# Calculated volume per atom and minimum optical phonon frequency for crystals of space group P4/mmm

The table lists volume per atom and minimum optical phonon frequency for 18 crystals of space group P4/mmm, all calculated with MACE-MPA-0 in MACE.

| crystal | volume per atom (Å³) | min. optical phonon at Γ (cm⁻¹) |
|---|---|---|
| ScAlGa2O6 | 12.08 | −291 |
| CuSn3O4 | 18.36 | −244 |
| Hf2TiPb3O9 | 13.81 | −211 |
| SrTi3O6 | 11.92 | −186 |
| Li6Se2ICl | 22.99 | −171 |
| Sr3Ti2SnO9 | 12.78 | −167 |
| Sr2NbSnO6 | 13.85 | −141 |
| TiTaCo2 | 13.85 | −71 |
| Cd2AgCCl | 19.27 | 22 |
| Ni3PdSi8 | 14.20 | 27 |
| V3Cd8Pd | 19.15 | 47 |
| LaMg2Mn | 23.48 | 61 |
| TiCdPd2 | 17.03 | 83 |
| TiRu2W | 14.52 | 99 |
| AlCuPt2 | 14.09 | 100 |
| TiCu2W | 14.28 | 109 |
| V13Co3 | 12.78 | 122 |
| CuRu | 12.99 | 150 |

Between the volume per atom and the minimum optical phonon frequency there is no clear connection in this set. The table gives imaginary frequencies as negative numbers. A structure with such a mode is not stable in this form. Not all of these crystals need be possible to make. The calculations do not settle that, and some exist only on paper.